The following table contains calculated mean nearest-neighbour distance and shear modulus for 7 crystals that contain sodium. All calculations used MACE-MPA-0 and were run in MACE 0.3.16.

```json
[
  {"crystal": "Na3P", "structure": "ReO3 type", "mean nearest-neighbour distance (Å)": 2.74, "shear modulus (GPa)": 7.83},
  {"crystal": "NaCrWS4", "structure": "P2/m", "mean nearest-neighbour distance (Å)": 2.47, "shear modulus (GPa)": 21.09},
  {"crystal": "NaAl2Ag3B2S8", "structure": "C2", "mean nearest-neighbour distance (Å)": 2.15, "shear modulus (GPa)": 22.14},
  {"crystal": "Na2MgSeS", "structure": "I2_12_12_1", "mean nearest-neighbour distance (Å)": 2.69, "shear modulus (GPa)": 12.62},
  {"crystal": "NaIn2", "structure": "I4/mmm", "mean nearest-neighbour distance (Å)": 3.32, "shear modulus (GPa)": 9.06},
  {"crystal": "Na6BiSbO8", "structure": "P2", "mean nearest-neighbour distance (Å)": 2.16, "shear modulus (GPa)": 39.50},
  {"crystal": "NaLiNb2O6", "structure": "Cmmm", "mean nearest-neighbour distance (Å)": 2.10, "shear modulus (GPa)": 91.32}
]
```

The shear modulus ranges from 7.83 GPa for Na3P to 91.32 GPa for NaLiNb2O6. On the whole, the shear modulus tends to be lower where the mean nearest-neighbour distance is larger. NaIn2 and Na3P provide a counterexample. The mean nearest-neighbour distance of NaIn2 is larger (3.32 Å against 2.74 Å), but the shear modulus of NaIn2 is higher (9.06 GPa against 7.83 GPa).